Calculated maximum atomic spin moment and gap between filled and empty levels are given below for 12 point defects in crystals that contain silicon. All values were obtained with HSE06@PBE using GPAW 26.7.0. Structural relaxation was carried out separately, with PBE, before these values were calculated.

```
crystal    crystal structure                                      defect  max. spin moment of an atom (μB)  gap between filled and empty levels (eV)
Mg2SiGeN4                 Pc   N vacancy (site 4 of 4), cell of 31 atoms                             0.144                                       1.1
Al2SiO5                 Pnnm                  Zn-doped, cell of 32 atoms                             0.124                                       0.8
Si2N2O                Cmc2_1                  Cl-doped, cell of 30 atoms                             0.166                                       1.1
HfSiO4              I4_1/amd                                      25% Nb                             0.753                                       2.6
ZnSiN2                   R3m  N vacancy (next to 1 Si), cell of 27 atoms                             0.142                                       0.8
Hf3Si3N8                  R3  N vacancy (next to 2 Si), cell of 27 atoms                             0.102                                       0.9
Si3N4                   P31c            N interstitial, cell of 29 atoms                             0.189                                       2.1
SiGe2PbO8                 C2                                     12.5% N                             0.334                                       2.7
MgZnSi2N4                 Pc   N vacancy (site 4 of 4), cell of 31 atoms                             0.164                                       1.1
Si4SnC5                  R3m            C interstitial, cell of 31 atoms                             0.234                                       1.1
Al4SiO8                 C2/m                                     6.25% N                             0.241                                       2.1
MgSiP2                 I-42d          Si-on-P antisite, cell of 32 atoms                             0.191                                       1.0
```

Where the maximum atomic spin moment is larger, the gap between filled and empty levels is usually larger too, although the relation is not strict. The tendency does not hold for the Si-on-P antisite in MgSiP2 and the N vacancy in Mg2SiGeN4. Although the Si-on-P antisite in MgSiP2 has a larger maximum atomic spin moment (0.191 μB, against 0.144 μB for the N vacancy in Mg2SiGeN4), its gap between filled and empty levels of 1.0 eV is smaller than the 1.1 eV of the N vacancy in Mg2SiGeN4. Although the maximum atomic spin moment is nearly equal for the N interstitial in Si3N4 and the Si-on-P antisite in MgSiP2 (0.189 μB against 0.191 μB), their gap between filled and empty levels differs markedly: 2.1 eV against 1.0 eV.